Results for point defects in crystals that contain aluminium: maximum atomic spin moment and maximum gap near the Fermi level

In this round I calculated maximum atomic spin moment and maximum gap near the Fermi level for 15 point defects in crystals that contain aluminium using GPAW 26.7.0 with PBE, and I list the values here. Before these calculations, the structures had been relaxed with PBEsol.

| crystal | crystal structure | defect | max. spin moment of an atom (μB) | max. gap near the Fermi level (eV) |
|---|---|---|---|---|
| LiAlO2 | R-3m | F interstitial, −0.75% biaxial strain in the (0001) plane, cell of 29 atoms | 0.3 | 4.806 |
| Al3GaO6 | R3 | Cd-doped, cell of 40 atoms | 0.1 | 4.152 |
| AlGa2N3 | I-4m2 | Al vacancy, cell of 29 atoms | 0.2 | 1.894 |
| Al5GaP6 | P3m1 | Al vacancy (site 3 of 5), cell of 35 atoms | 0.2 | 1.175 |
| Al4As3P | P-43m | As interstitial, cell of 65 atoms | 0.2 | 0.206 |
| AlGa5N6 | Cm | Ga vacancy (site 2 of 5), cell of 35 atoms | 0.2 | 1.689 |
| ScAlGa2N4 | P-42m | Pb-doped, cell of 32 atoms | 0.1 | 1.435 |
| AlGaO3 | Cm | 16.7% N | 0.3 | 2.269 |
| ScAl2GaN4 | P3m1 | Zn-doped, cell of 32 atoms | 0.1 | 2.735 |
| ZnAl2O4 | spinel | Zn vacancy, cell of 27 atoms | 0.3 | 3.971 |
| AlN | wurtzite | Sn-doped, cell of 36 atoms | 0.1 | 2.946 |
| AlGaCu2O4 | P-3m1 | Cd-doped, cell of 32 atoms | 0.1 | 1.311 |
| YAl3N4 | Cm | 12.5% C | 0.2 | 1.854 |
| GaAlN2 | Cm | Ga vacancy (site 2 of 3), cell of 35 atoms | 0.2 | 2.216 |
| Li3Al2GaO6 | C2/m | Pb-doped, cell of 36 atoms | 0.2 | 2.284 |

I see no clear relation between maximum gap near the Fermi level and maximum atomic spin moment in this table.